Here we collect electron affinity, ionisation energy and surface energy of 14 films with (010) faces that contain oxygen, each value calculated with PBE using VASP.

| crystal | crystal structure | film | electron affinity (eV) | ionisation energy (eV) | surface energy (J/m²) |
|---|---|---|---|---|---|
| Y2O3(010) | Pbcn | 5.8 Å | 2.681 | 5.4 | 1.3 |
| YTaO4(010) | C2/c | 16.6 Å | 3.494 | 7.1 | 1.2 |
| LaLuO3(010) | P2_1/m | 5.6 Å | 1.435 | 3.9 | 1.1 |
| Li2CrO3(010) | Cc | 4.2 Å | 3.114 | 3.2 | 0.9 |
| Ba2TaBiO6(010) | C2/m | 9.1 Å | 3.459 | 4.5 | 0.8 |
| Na2PtO2(010) | Immm | 4.6 Å | 2.378 | 2.6 | 0.6 |
| Ta2O5(010) | Cmmm | 6.6 Å | 3.695 | 5.6 | 0.6 |
| La4S5O(010) | Cm | 8.6 Å | 2.071 | 4.5 | 0.6 |
| La2S2O(010) | Pnma | 4.1 Å | 2.501 | 5.2 | 0.5 |
| HfTiO4(010) | P2_1/m | 3.6 Å | 4.056 | 7.8 | 0.4 |
| Zn2SnO4(010) | Pbam | 14.6 Å | 4.992 | 6.2 | 0.4 |
| TaGaO4(010) | Pmc2_1 | 15.0 Å | 4.711 | 7.6 | 0.3 |
| BiSbO4(010) | Cmmm | 14.9 Å | 4.760 | 6.0 | 0.3 |
| VGeO4(010) | Cmmm | 6.4 Å | 5.235 | 5.3 | 0.2 |

- The electron affinity is largest for VGeO4(010) (5.235 eV) and smallest for LaLuO3(010) (1.435 eV).
- The ionisation energy and the electron affinity tend to rise together here: a higher ionisation energy usually comes with a larger electron affinity.
- Not every pair follows the pattern. For YTaO4(010) and VGeO4(010), the ionisation energies are 7.1 eV and 5.3 eV, so YTaO4(010) has the higher ionisation energy, yet the electron affinities are 3.494 eV and 5.235 eV, and the electron affinity of YTaO4(010) is the smaller one.
- Among these crystals, 3 contain lanthanum. Their electron affinity averages 2.002 eV, while the rest average 3.870 eV.